The entries in the table are the lattice parameter c and volume per atom of 16 crystals with the wurtzite structure, computed with r2SCAN+rVV10 in VASP.

| crystal | c (Å) | volume per atom (Å³) |
|---|---|---|
| CdTe | 7.563 | 34.7 |
| SnSe | 6.101 | 33.5 |
| HgSe | 7.131 | 29.3 |
| CdSe | 7.061 | 28.6 |
| SiSn | 6.982 | 27.1 |
| YCl | 9.324 | 25.9 |
| CdS | 6.747 | 25.1 |
| ZnSe | 6.555 | 22.5 |
| TaP | 7.604 | 19.4 |
| PtSi | 6.864 | 19.1 |
| BeS | 5.657 | 14.4 |
| BAs | 5.571 | 13.6 |
| TaN | 6.097 | 12.9 |
| BS | 4.581 | 11.7 |
| GaN | 5.180 | 11.4 |
| BeO | 4.368 | 6.8 |

There is a general tendency in the table for the lattice parameter c to be larger when the volume per atom is larger. SnSe and TaP show that the rule can fail. The volume per atom is larger for SnSe (33.5 Å³) than for TaP (19.4 Å³), whereas the lattice parameter c is smaller for SnSe (6.101 Å) than for TaP (7.604 Å). Only one element differs between the members of the series ZnSe 22.5 Å³, CdSe 28.6 Å³, HgSe 29.3 Å³, moving down a group, and the volume per atom increases throughout.